### Crystals that contain oxygen and their calculated band gaps

The following values are calculated, not measured: band gaps for 14 crystals that contain oxygen, obtained with SCAN in VASP 6.6.1. The crystal structures had been relaxed with PBE before these calculations. Note that the mean atomic mass column comes from the chemical formula, not from the calculations.

<table>
<tr><th>crystal</th><th>band gap (eV)</th><th>mean atomic mass (u)</th></tr>
<tr><td>LuTaO4 (P2_1)</td><td>3.672</td><td>70.0</td></tr>
<tr><td>LuYSi2O7 (C2)</td><td>5.179</td><td>39.3</td></tr>
<tr><td>RuSnPb2O6 (P4/mmm)</td><td>0.000</td><td>73.0</td></tr>
<tr><td>Zn3AlInO6 (R3m)</td><td>1.655</td><td>39.4</td></tr>
<tr><td>SrCaLi8B4O12 (P2/m)</td><td>5.014</td><td>16.1</td></tr>
<tr><td>CaCu2O2 (I4_1/amd)</td><td>1.794</td><td>39.8</td></tr>
<tr><td>MgCO3 (R-3c)</td><td>5.621</td><td>16.9</td></tr>
<tr><td>HfV3O8 (C2/m)</td><td>0.000</td><td>38.3</td></tr>
<tr><td>Sr2ZrRuO6 (I4/m)</td><td>0.000</td><td>46.4</td></tr>
<tr><td>SrCO3 (Pnma)</td><td>5.096</td><td>29.5</td></tr>
<tr><td>Sr2HfTiO6 (Pmm2)</td><td>2.803</td><td>49.8</td></tr>
<tr><td>Hf3NbO8 (C2/m)</td><td>0.000</td><td>63.0</td></tr>
<tr><td>ScGaO3 (R3c)</td><td>4.116</td><td>32.5</td></tr>
<tr><td>NaZr2HO5 (Cm)</td><td>3.233</td><td>31.8</td></tr>
</table>

As a rule, though not without exceptions, a higher mean atomic mass goes together with a smaller band gap in this table. One departure from the trend: LuTaO4 has a higher mean atomic mass than HfV3O8 (70.0 u versus 38.3 u), while its band gap is larger (3.672 eV versus 0.000 eV).